This table covers 10 crystals of space group R-3c that contain fluorine. Their lattice parameter c and mean nearest-neighbour distance were calculated in VASP 6.6.1 at the PBE level.

| crystal | c (Å) | mean nearest-neighbour distance (Å) |
|---|---|---|
| AlF3 | 12.612 | 1.822 |
| NiF3 | 13.037 | 1.888 |
| GaF3 | 13.289 | 1.924 |
| CrF3 | 13.357 | 1.931 |
| VF3 | 13.519 | 1.947 |
| FeF3 | 13.584 | 1.963 |
| RhF3 | 13.767 | 2.004 |
| ScF3 | 14.098 | 2.036 |
| InF3 | 14.627 | 2.106 |
| LiMnF3 | 14.735 | 1.905 |

As the mean nearest-neighbour distance rises, the lattice parameter c mostly rises too, though not in every case. FeF3 runs against this trend: its mean nearest-neighbour distance is larger than that of LiMnF3 (1.963 Å against 1.905 Å), yet its lattice parameter c, at 13.584 Å, is smaller than the 14.735 Å of LiMnF3. Down the group, the mean nearest-neighbour distance rises at every step: AlF3 1.822 Å, GaF3 1.924 Å, InF3 2.106 Å.